## Crystals that contain sodium, calculated density, formation energy, maximum atomic spin moment and mean nearest-neighbour distance

For 13 crystals that contain sodium, the density, formation energy, maximum atomic spin moment and mean nearest-neighbour distance were calculated with PBEsol. The calculations were run in the unnamed plane-wave code, and the results are collected in the table.

```
crystal     structure  density (g/cm³)  formation energy (eV/atom)  max. spin moment of an atom (μB)  mean nearest-neighbour distance (Å)
Na2Cu2WO6        C2/m            5.568                      -1.469                              0.54                                1.996
Na2Cu2TeO6       C2/m            4.827                      -1.137                              0.54                                2.011
Na2CuF4        P2_1/c            3.585                      -2.221                              0.70                                2.012
Na2CeYSe4        C2/m            4.748                      -1.631                              0.92                                2.900
Na2OsBr6        Fm-3m            4.699                      -0.833                              1.14                                2.705
NaCoTeO           R3m            5.990                      -0.583                              1.59                                2.272
NaVSe2           R-3m            4.754                      -0.840                              1.81                                2.649
Na2MnN2         P-3m1            3.199                      -0.087                              2.33                                2.123
Na3CrCl6        P-31c            2.317                      -1.580                              2.62                                2.467
NaCrS2           R-3m            3.324                      -0.960                              2.68                                2.505
KNaFeF4          I4mm            3.119                      -2.330                              3.24                                2.118
Na6MnO4        P6_3mc            2.872                      -1.263                              3.58                                2.179
Na6MnCl8        Fm-3m            2.285                      -1.701                              4.34                                2.665
```

The highest density in the table is found for NaCoTeO (5.990 g/cm³), the lowest for Na6MnCl8 (2.285 g/cm³). Maximum atomic spin moment and density tend to run in opposite directions: where the maximum atomic spin moment is larger, the density is mostly lower. This does not hold for every pair. NaCoTeO has a larger maximum atomic spin moment than Na2CuF4 (1.59 μB against 0.70 μB), but a higher density (5.990 g/cm³ against 3.585 g/cm³).